Computed lattice parameter a and Young's modulus across crystals with the rock-salt structure

The table below lists lattice parameter a and Young's modulus for 10 crystals with the rock-salt structure, all calculated with PET-OMat-S in UPET.

| crystal | a (Å) | Young's modulus (GPa) |
|---|---|---|
| TlBr | 6.772 | 17 |
| BaSe | 6.687 | 52 |
| SnSe | 6.057 | 58 |
| ScTe | 5.897 | 60 |
| AlTe | 5.858 | 73 |
| CrTe | 5.729 | 68 |
| HfAs | 5.419 | 133 |
| ZrSi | 5.400 | 111 |
| HfP | 5.236 | 189 |
| TaC | 4.478 | 452 |

For TlBr the Young's modulus is 17 GPa, the lowest in the set, whereas TaC reaches 452 GPa, the highest. There is a tendency for Young's modulus and lattice parameter a to move in opposite directions: where the Young's modulus is higher, the lattice parameter a is usually smaller. Not every crystal follows the trend. For AlTe the Young's modulus is 73 GPa, higher than the 68 GPa of CrTe, and still its lattice parameter a (5.858 Å) is larger than that of CrTe (5.729 Å).